**Survey of minimum optical phonon frequency, maximum zone-centre phonon frequency without LO shift and density in crystals of space group Cmcm**

Calculations with MACE-MPA-0 in MACE gave the minimum optical phonon frequency, maximum zone-centre phonon frequency without LO shift and density of the 10 crystals of space group Cmcm shown below. Unlike the other columns, the mean atomic mass requires no calculation, only the formula.

```
crystal    min. optical phonon at Γ (cm⁻¹)  max. phonon at Γ, no LO shift (cm⁻¹)  density (g/cm³)  mean atomic mass (u)
LaLu2NbO7                            -89.2                                   857             7.74                    63
MgAs2O5                             -163.9                                   678             4.30                    32
Au2SiP2                             -133.5                                   485             8.08                    97
Li2AgP                               -46.5                                   392             3.76                    38
Li2AgAs                               34.7                                   362             4.51                    49
Li2AgSb                               35.1                                   348             4.90                    61
Li2AgBi                               17.0                                   343             6.32                    83
CaCoSO                              -108.4                                   337             3.76                    37
AlNiRu                                78.3                                   337             8.00                    62
WSiSn                                 95.7                                   289            11.22                   110
```

Where the minimum optical phonon frequency is higher, the maximum zone-centre phonon frequency without LO shift is mostly lower. Compare Li2AgAs and CaCoSO. The minimum optical phonon frequency is higher for Li2AgAs (34.7 cm⁻¹) than for CaCoSO (-108.4 cm⁻¹), while the maximum zone-centre phonon frequency without LO shift is higher for Li2AgAs (362 cm⁻¹) than for CaCoSO (337 cm⁻¹). Another case concerns LaLu2NbO7 and Au2SiP2. The minimum optical phonon frequency is higher for LaLu2NbO7 (-89.2 cm⁻¹ versus -133.5 cm⁻¹), and yet the maximum zone-centre phonon frequency without LO shift of LaLu2NbO7 (857 cm⁻¹) is higher than that of Au2SiP2 (485 cm⁻¹). At the two ends of the range in maximum zone-centre phonon frequency without LO shift stand LaLu2NbO7, with 857 cm⁻¹, and WSiSn, with 289 cm⁻¹. The phonon frequencies in this table follow the usual convention, with imaginary frequencies shown as negative numbers. Where these occur, the structure is unstable in its present form.